# Results for silicon vacancies in crystals that contain tin: outward shift of the neighbours, defect formation energy and maximum shift of a host atom

For 9 silicon vacancies in crystals that contain tin, the outward shift of the neighbours, defect formation energy and maximum shift of a host atom were calculated with MACE-MPA-0 using MACE 0.3.16, and the results are given below.

```
crystal   crystal structure                                                defect  mean outward shift of neighbours (Å)  defect formation energy (eV)  max. shift of a host atom (Å)
Si3Sn                   R3m  Si vacancy (next to 3 Si and 1 Sn), cell of 27 atoms                                −0.484                          1.38                            2.2
SiGe2Sn                 R3m                          Si vacancy, cell of 27 atoms                                −0.522                          0.28                            2.0
Si3Ge4Sn               P3m1           Si vacancy (next to 4 Si), cell of 31 atoms                                −0.557                          2.15                            2.0
SiGe6Sn                P3m1                          Si vacancy, cell of 31 atoms                                −0.537                          0.42                            2.0
Si8GeSn3                 Cm            Si vacancy (site 1 of 8), cell of 35 atoms                                −0.311                          1.39                            0.8
Si3Sn2                  R3m            Si vacancy (site 2 of 6), cell of 29 atoms                                −0.380                          1.09                            0.4
Si3SnO8                Immm            Si vacancy (4-fold site), cell of 35 atoms                                 0.156                         11.37                            0.4
Si5SnC6                P3m1            Si vacancy (site 1 of 5), cell of 35 atoms                                 0.306                          5.61                            0.3
Si7Sn                  Pmm2            Si vacancy (site 3 of 5), cell of 31 atoms                                −0.165                          2.61                            0.2
```

Crystals with a larger maximum shift of a host atom mostly had a smaller outward shift of the neighbours. One exception was the Si vacancy in Si3Sn: its maximum shift of a host atom was larger than that of the Si vacancy in Si3Ge4Sn (2.2 Å against 2.0 Å), yet its outward shift of the neighbours was larger (−0.484 Å against −0.557 Å). Averaged over the 4 crystals that contain germanium, the maximum shift of a host atom was 1.7 Å. For the remaining crystals the mean was 0.7 Å. All defects were treated as neutral. Their energies referred to atoms exchanged with the pure elements.